This table holds elastic constant C33 and Debye temperature for 10 crystals that contain magnesium. The calculations used PBEsol as implemented in VASP 6.6.1.

```
crystal    structure  C33 (GPa)  elastic Debye temperature (K)
MgHfSi      P6_3/mmc     192.32                            354
Na2MgF4       I4/mmm     114.53                            491
MgZn2CdO4        R3m     224.96                            351
MgZn5O6           R3     204.48                            410
Mg4ZnO5         I4/m     288.92                            803
MgCdO2         P-4m2     134.54                            333
Mg3TiB8       P6/mmm     301.57                           1088
MgGeN2         I-42d     176.91                            619
NaMgBi        P4/nmm      46.22                            182
MgNi2O3        P-3m1     295.63                            643
```

Of all crystals here, Mg3TiB8 has the highest elastic constant C33 (301.57 GPa) and NaMgBi the lowest elastic constant C33 (46.22 GPa). Where the Debye temperature is higher, the elastic constant C33 is usually higher too. Na2MgF4 is an exception. Its Debye temperature is higher than that of MgZn2CdO4 (491 K against 351 K), but its elastic constant C33 is lower (114.53 GPa against 224.96 GPa).